**Results for crystals that contain sulfur: formation energy and band gap**

For 11 crystals that contain sulfur, the formation energy and band gap were calculated with PBE using GPAW 26.7.0. The results are tabulated below.

```
crystal	formation energy (eV/atom)	band gap (eV)
TaNbS5 (Pm)	-0.6332	0.000
ZnPb5Se2S4 (C2/m)	-0.5044	1.028
TiMo2SnS8 (C2/m)	-0.6737	0.000
Al2CS (R-3m)	-0.3931	0.000
Ag3Bi2PS6 (P-3m1)	-0.0950	0.000
FeS2 (Pa-3)	-0.5186	0.410
MgAgAsS3 (Cc)	-0.5386	2.031
CaTiS3 (P4mm)	-1.4470	0.203
Ca2NbAlS6 (R3)	-1.3769	1.246
KNa2Nb3S9 (P3m1)	-0.9042	0.469
Nb2GaAsS4 (P-3m1)	-0.7684	0.000
```

Across the entries, the band gap and the formation energy varied without a clear pattern between them.